# Young's modulus and elastic constant C11 of crystals of three elements

Each of the 13 crystals of three elements in the table was calculated with PET-MAD-S 1.6 using UPET, and the columns give their Young's modulus and elastic constant C11.

| crystal | structure | Young's modulus (GPa) | C11 (GPa) |
|---|---|---|---|
| Ru3WN4 | P-3m1 | 173.8 | 327.9 |
| B2CS | R3m | 379.9 | 537.5 |
| ZrHf5N6 | P-62m | 416.9 | 456.3 |
| SnPb4Se5 | I4/mmm | 58.9 | 77.2 |
| Ta4NbN5 | P-6m2 | 520.5 | 547.6 |
| ZrHfN2 | P-6m2 | 412.4 | 463.9 |
| AgBiO2 | R-3m | 48.5 | 117.5 |
| Pb2BrN | R-3m | 55.6 | 77.0 |
| Tl3SbTe3 | R3m | 13.8 | 20.4 |
| Zn2PbP2 | P-4m2 | 15.1 | 83.0 |
| TaV2N3 | P-6m2 | 586.2 | 608.3 |
| RuMoN2 | R-3m | 271.4 | 456.4 |
| Al2PN | P3m1 | 171.2 | 202.6 |

Of the crystals listed, TaV2N3 has the highest elastic constant C11, 608.3 GPa, and Tl3SbTe3 the lowest, 20.4 GPa. On the whole, the elastic constant C11 is higher where the Young's modulus is higher. ZrHf5N6 and B2CS show that the rule can fail. The Young's modulus is higher for ZrHf5N6 (416.9 GPa) than for B2CS (379.9 GPa), whereas the elastic constant C11 is lower for ZrHf5N6 (456.3 GPa) than for B2CS (537.5 GPa). Taking the 3 crystals that contain lead as one group and the rest as another, the mean elastic constant C11 comes to 79.1 GPa and 373.8 GPa.